**Computed density and mean nearest-neighbour distance for crystals of three elements**

Listed here are density and mean nearest-neighbour distance for 8 crystals of three elements. The values were obtained from calculations with MACE-MPA-0+D3(BJ) in MACE. Values of mean atomic mass are taken from the formula and were not calculated.

| crystal | density (g/cm³) | mean atomic mass (u) | mean nearest-neighbour distance (Å) |
|---|---|---|---|
| Cs3SbBr6 (Fm-3m) | 3.6 | 99.99 | 3.17 |
| Ga2TeS (P-6m2) | 4.8 | 74.78 | 2.47 |
| LaAgO2 (P6_3/mmc) | 5.9 | 69.69 | 2.16 |
| LaTaO4 (P2/c) | 7.7 | 63.98 | 2.01 |
| SrHfO3 (R-3c) | 7.6 | 62.82 | 2.17 |
| SiGeS4 (Pccm) | 2.6 | 38.16 | 2.19 |
| Al2TeO6 (Cmmm) | 5.2 | 30.84 | 1.88 |
| Mg7ZnO8 (P2/m) | 4.0 | 22.72 | 2.10 |

The mean nearest-neighbour distance is largest for Cs3SbBr6 and smallest for Al2TeO6, with values of 3.17 Å and 1.88 Å respectively. In general, the mean nearest-neighbour distance is larger where the mean atomic mass is higher. An exception is seen for LaAgO2 and SiGeS4: LaAgO2 has the higher mean atomic mass of the two (69.69 u against 38.16 u), yet its mean nearest-neighbour distance is smaller (2.16 Å against 2.19 Å).